# Crystals of space group P2/c: density and mean nearest-neighbour distance

For 6 crystals of space group P2/c, the density and mean nearest-neighbour distance were computed at the PET-OMat-S+D3(BJ) level in UPET 0.3.1 and are listed here. The mean atomic mass was not a result of the calculations. It follows from the formula.

```
crystal,density (g/cm³),mean atomic mass (u),mean nearest-neighbour distance (Å)
ZrCl4,2.798,46.6,2.39
Ca2Mg4Se3S3,3.495,42.5,2.65
ZrBr4,4.206,82.2,2.55
HfCl4,3.881,64.1,2.38
SnI4,5.299,125.3,2.85
TiCl4,2.531,37.9,2.25
```

The density ranged from 2.531 g/cm³ for TiCl4 to 5.299 g/cm³ for SnI4. Crystals with a higher mean atomic mass mostly had a higher density as well, though not in every case. The trend did not hold for ZrCl4 and Ca2Mg4Se3S3: ZrCl4 had the higher mean atomic mass (46.6 u, against 42.5 u for Ca2Mg4Se3S3), but its density, 2.798 g/cm³, was lower than that of Ca2Mg4Se3S3, 3.495 g/cm³. Although the atoms of ZrCl4 were heavier, it was the less dense of the two, because they took up more room: 27.656 Å³ per atom against 20.209 Å³ for Ca2Mg4Se3S3. Along TiCl4 2.531 g/cm³, ZrCl4 2.798 g/cm³, HfCl4 3.881 g/cm³, with one element stepping down its group, each step raised the density. Taking only the 3 crystals that contain chlorine gave a mean density of 3.070 g/cm³. The other crystals averaged 4.333 g/cm³.